We worked through 15 films that contain silicon in VASP, computing the density of states near the Fermi level and work function of each with r2SCAN, and the results went into the table below. We did not relax the structures in these runs. That had been done beforehand with PBEsol.

| crystal | crystal structure | film | DOS within 0.2 eV of the Fermi level (states/eV per atom) | work function (eV) |
|---|---|---|---|---|
| La3ZrSi4(001) | – | 12 Å, Zr at the surface | 0.915 | 3.91 |
| TiNbSi4(110) | F222 | 4.1 Å | 0.672 | 4.10 |
| TiSi(001) | Pnma | 19.9 Å | 0.546 | 4.12 |
| YNi2Si2(100) | I4/mmm | 7.8 Å | 0.592 | 4.24 |
| TaSi2(0001) | P6_422 | 4.4 Å | 0.545 | 4.33 |
| LaMn2Si2(101) | I4/mmm | 7.4 Å | 0.538 | 4.36 |
| YRu2Si2(100) | I4/mmm | 8.3 Å | 0.676 | 4.47 |
| Hf3Ta2Si10(001) | – | 9 Å, Ta at the surface | 0.309 | 4.48 |
| HfTiSi4(010) | Amm2 | 7.2 Å | 0.609 | 4.57 |
| WSiC2(11-20) | P3m1 | 9.3 Å | 0.327 | 4.59 |
| SiC(100) | Ama2 | 5.7 Å | 0.305 | 4.70 |
| PdPtSi(010) | Amm2 | 14.9 Å | 0.238 | 4.70 |
| NiSi2(110) | fluorite | 9.5 Å | 0.287 | 4.82 |
| NiSi(110) | Pmmn | 11.0 Å | 0.211 | 4.84 |
| TiIrSi2(010) | P2_1/m | 8.0 Å | 0.579 | 4.87 |

The highest density of states near the Fermi level in the table belonged to La3ZrSi4(001) (0.915 states/eV per atom), and the lowest density of states near the Fermi level belonged to NiSi(110) (0.211 states/eV per atom). There was a rough trend the other way round: a higher density of states near the Fermi level tended to come with a smaller work function. One exception was TiIrSi2(010) against Hf3Ta2Si10(001). TiIrSi2(010) had the higher density of states near the Fermi level (0.579 states/eV per atom against 0.309 states/eV per atom), yet its work function was larger, 4.87 eV against 4.48 eV.